Listed below are 13 phosphorus vacancies. For each, the outward shift of the neighbours and defect formation energy were obtained by calculation with PBE in Quantum ESPRESSO 7.5.

| crystal | crystal structure | defect | mean outward shift of neighbours (Å) | defect formation energy (eV) |
|---|---|---|---|---|
| Ga2PN | P3m1 | P vacancy (site 1 of 3), cell of 35 atoms | −0.281 | 1.6 |
| MgMo2P2O10 | P1 | P vacancy (site 1 of 2), cell of 29 atoms | 0.295 | 1.7 |
| K4HgP2 | R-3m | P vacancy, cell of 27 atoms | −0.342 | 2.0 |
| SrIn2P2 | P6_3/mmc | P vacancy, cell of 29 atoms | −0.271 | 2.2 |
| LaNi2P2 | I4/mmm | P vacancy, cell of 24 atoms | 0.276 | 2.3 |
| Ga3As2P | P3m1 | P vacancy, cell of 23 atoms | −0.128 | 2.9 |
| AlIn2P3 | P3m1 | P vacancy (next to 3 Al and 1 In), cell of 23 atoms | −0.088 | 3.4 |
| Al2SbP | P-4m2 | P vacancy, cell of 31 atoms | −0.254 | 3.7 |
| AlInP2 | R3m | P vacancy (next to 3 Al and 1 In), cell of 27 atoms | −0.086 | 3.7 |
| Ti2P | P-62m | P vacancy (site 2 of 2), cell of 26 atoms | −0.091 | 3.8 |
| Al2AsP | Pm | P vacancy (site 1 of 3), cell of 23 atoms | −0.136 | 4.0 |
| AlP | zinc blende | P vacancy, cell of 53 atoms | −0.152 | 4.1 |
| Nb4AsP3 | Cm | P vacancy (site 2 of 3), cell of 23 atoms | 0.019 | 4.3 |

The outward shift of the neighbours gives no reliable indication of the defect formation energy in this set. The defect formation energy ranges from 1.6 eV for the P vacancy in Ga2PN to 4.3 eV for the P vacancy in Nb4AsP3.

Only neutral defects are treated, and the pure elements serve as the source and sink of the exchanged atoms.